Table of gap between filled and empty levels and defect formation energy, calculated with r2SCAN in GPAW, covering 11 zirconium vacancies.

| crystal | crystal structure | defect | gap between filled and empty levels (eV) | defect formation energy (eV) |
|---|---|---|---|---|
| Zr3HfO8 | I-42m | Zr vacancy (8-fold site), cell of 23 atoms | 0.00 | 18.663 |
| ZrSiO4 | I4_1/a | Zr vacancy, cell of 23 atoms | 0.00 | 18.104 |
| Zr2SiGeO8 | I-4 | Zr vacancy (site 2 of 2), cell of 23 atoms | 0.22 | 17.585 |
| Zr3TiO8 | I-42m | Zr vacancy (8-fold site), cell of 23 atoms | 0.04 | 17.578 |
| Zr3GeO8 | I-42m | Zr vacancy (4-fold site), cell of 23 atoms | 0.96 | 17.205 |
| ZrHfO4 | I4_1/a | Zr vacancy, cell of 23 atoms | 0.74 | 16.950 |
| Zr3SiO8 | P-43m | Zr vacancy, cell of 47 atoms | 0.95 | 16.732 |
| ZrSeO | P4/nmm | Zr vacancy, cell of 23 atoms | 0.00 | 9.008 |
| ZrSe2 | P2_1/c | Zr vacancy, cell of 23 atoms | 0.00 | 6.632 |
| ZrGeTe4 | Cmc2_1 | Zr vacancy, cell of 35 atoms | 0.00 | 5.383 |
| ZrPtSi | Pnma | Zr vacancy, cell of 23 atoms | 0.00 | 3.936 |

Of all entries, the Zr vacancy in Zr3HfO8 shows the highest defect formation energy (18.663 eV) and the Zr vacancy in ZrPtSi the lowest (3.936 eV). Sorting by defect formation energy does not put the gap between filled and empty levels in any recognisable order. Taking only the 8 crystals that contain oxygen gives a mean defect formation energy of 16.478 eV. All other entries give 5.317 eV. The defect energies are for neutral defects, with atoms exchanged with the pure elements.